### Properties of crystals of two elements: elastic constant C12, Grüneisen parameter, mean nearest-neighbour distance and minimum optical phonon frequency

Calculations with r2SCAN in VASP 6.6.1 supplied the elastic constant C12, Grüneisen parameter, mean nearest-neighbour distance and minimum optical phonon frequency shown below for 10 crystals of two elements.

```
crystal               C12 (GPa)  Grüneisen parameter at 300 K  mean nearest-neighbour distance (Å)  min. optical phonon at Γ (cm⁻¹)
TaW (Fd-3m)               196.6                           1.7                                2.796                           164.51
In2Pd (antifluorite)       73.0                           2.0                                2.773                           128.01
BaSi2 (P4_332)             38.6                           1.3                                2.765                            58.57
SrSi2 (P4_332)             49.7                           1.3                                2.683                            66.50
SnS2 (Fd-3m)               32.3                           0.8                                2.577                            63.94
ZrS2 (Fd-3m)               30.4                           0.8                                2.571                            59.72
V2Ga (I4/mmm)             158.6                           1.4                                2.569                           213.96
MoC (WC type)             220.5                           1.5                                2.196                           509.28
MgO (P4_2/mnm)            103.6                           0.7                                1.949                           127.72
BeO (P4_2/mnm)            135.5                           0.9                                1.614                           189.06
```

The elastic constant C12 is highest for MoC and lowest for ZrS2, the two values being 220.5 GPa and 30.4 GPa. Crystals with a higher minimum optical phonon frequency tend to have a higher elastic constant C12 as well, although the relation is not strict. The tendency does not hold for In2Pd and MgO. With a minimum optical phonon frequency of 128.01 cm⁻¹, In2Pd exceeds MgO (127.72 cm⁻¹), while its elastic constant C12 of 73.0 GPa is lower than the 103.6 GPa of MgO.